**Density and lattice parameter a of crystals of space group P-4m2 that contain selenium**

This entry covers 9 crystals of space group P-4m2 that contain selenium. Their density and lattice parameter a were calculated with LDA, using Quantum ESPRESSO. Unlike the other columns, the mean atomic mass follows directly from the formula.

| crystal | density (g/cm³) | a (Å) | mean atomic mass (u) |
|---|---|---|---|
| Zn3CdSe4 | 5.67 | 4.0006 | 78.05 |
| Li2NbSe2 | 4.49 | 4.0334 | 52.95 |
| Li2CrSe2 | 3.83 | 4.0608 | 44.76 |
| ZnCdSe2 | 5.76 | 4.0713 | 83.93 |
| ZnSnSe2 | 5.12 | 4.0962 | 85.51 |
| ZnPbSe2 | 6.28 | 4.1563 | 107.63 |
| HgCdSe2 | 7.09 | 4.2781 | 117.74 |
| CdPbSe2 | 6.18 | 4.4236 | 119.39 |
| ZrTiSe4 | 5.89 | 4.4589 | 75.83 |

A higher density usually goes with a larger lattice parameter a here. This is a tendency, not a strict rule. Zn3CdSe4 has a higher density than Li2CrSe2, at 5.67 g/cm³ against 3.83 g/cm³. Yet its lattice parameter a is smaller, at 4.0006 Å against 4.0608 Å. The lattice parameter a is largest for ZrTiSe4, with 4.4589 Å. It is smallest for Zn3CdSe4, with 4.0006 Å. Averaged over the 4 crystals that contain zinc, the lattice parameter a is 4.0811 Å. Averaged over all others, it is 4.2510 Å.